Crystals that contain niobium: volume per atom, density and formation energy

Using UPET at the PET-OMat-S level, we calculated the volume per atom, density and formation energy of 11 crystals that contain niobium. The values are listed below. Unlike the other columns, the mean atomic mass was not calculated. It is fixed by the formula of each crystal.

```json
[
  {"crystal": "Ta3NbC2 (P3m1)", "volume per atom (Å³)": 14.0, "density (g/cm³)": 13.01, "mean atomic mass (u)": 110, "formation energy (eV/atom)": -0.60},
  {"crystal": "Ta2NbB2 (P4/mbm)", "volume per atom (Å³)": 12.8, "density (g/cm³)": 12.39, "mean atomic mass (u)": 95, "formation energy (eV/atom)": -0.65},
  {"crystal": "Nb2W (I4/mmm)", "volume per atom (Å³)": 17.5, "density (g/cm³)": 11.69, "mean atomic mass (u)": 123, "formation energy (eV/atom)": -0.01},
  {"crystal": "NbGaBi (Cc)", "volume per atom (Å³)": 22.1, "density (g/cm³)": 9.31, "mean atomic mass (u)": 124, "formation energy (eV/atom)": 0.01},
  {"crystal": "TaNb3As2N2 (Pmm2)", "volume per atom (Å³)": 14.4, "density (g/cm³)": 9.18, "mean atomic mass (u)": 80, "formation energy (eV/atom)": -0.58},
  {"crystal": "TiNb3Al4Ru8 (R-3m)", "volume per atom (Å³)": 14.7, "density (g/cm³)": 8.78, "mean atomic mass (u)": 78, "formation energy (eV/atom)": -0.66},
  {"crystal": "Nb3AlCN3 (Pmm2)", "volume per atom (Å³)": 10.7, "density (g/cm³)": 7.00, "mean atomic mass (u)": 45, "formation energy (eV/atom)": -0.79},
  {"crystal": "TiNb2C3 (Immm)", "volume per atom (Å³)": 11.0, "density (g/cm³)": 6.76, "mean atomic mass (u)": 45, "formation energy (eV/atom)": -0.67},
  {"crystal": "TaNb2Si6 (C222)", "volume per atom (Å³)": 14.8, "density (g/cm³)": 6.69, "mean atomic mass (u)": 59, "formation energy (eV/atom)": -0.52},
  {"crystal": "NbSi (Cmmm)", "volume per atom (Å³)": 16.0, "density (g/cm³)": 6.27, "mean atomic mass (u)": 60, "formation energy (eV/atom)": -0.31},
  {"crystal": "Ti2Nb (P-3m1)", "volume per atom (Å³)": 17.8, "density (g/cm³)": 5.86, "mean atomic mass (u)": 63, "formation energy (eV/atom)": 0.10}
]
```

If the crystals are compared in pairs, the one with the higher mean atomic mass usually also has the higher density. Compare Ti2Nb with Nb3AlCN3: Ti2Nb has the higher mean atomic mass (63 u against 45 u) but the lower density (5.86 g/cm³ against 7.00 g/cm³). Although the atoms of Ti2Nb are heavier, it is the less dense of the two because they take up more room: a volume per atom of 17.8 Å³ against 10.7 Å³ for Nb3AlCN3. Since density is the mean atomic mass divided by the volume per atom, this accounts for the difference. NbGaBi likewise does not follow the trend when set against Ta3NbC2. Its mean atomic mass is higher (124 u versus 110 u), whereas its density is lower (9.31 g/cm³ versus 13.01 g/cm³). Density is the mean atomic mass divided by the volume per atom. For NbGaBi the mean atomic mass is higher than for Ta3NbC2, but the volume per atom is larger as well (22.1 Å³ against 14.0 Å³), and this is enough to make NbGaBi the less dense of the two. The density ranges from 5.86 g/cm³ for Ti2Nb to 13.01 g/cm³ for Ta3NbC2. Of the crystals in the table, 4 contain tantalum. Their mean density is 10.32 g/cm³, whereas that of the rest is 7.95 g/cm³.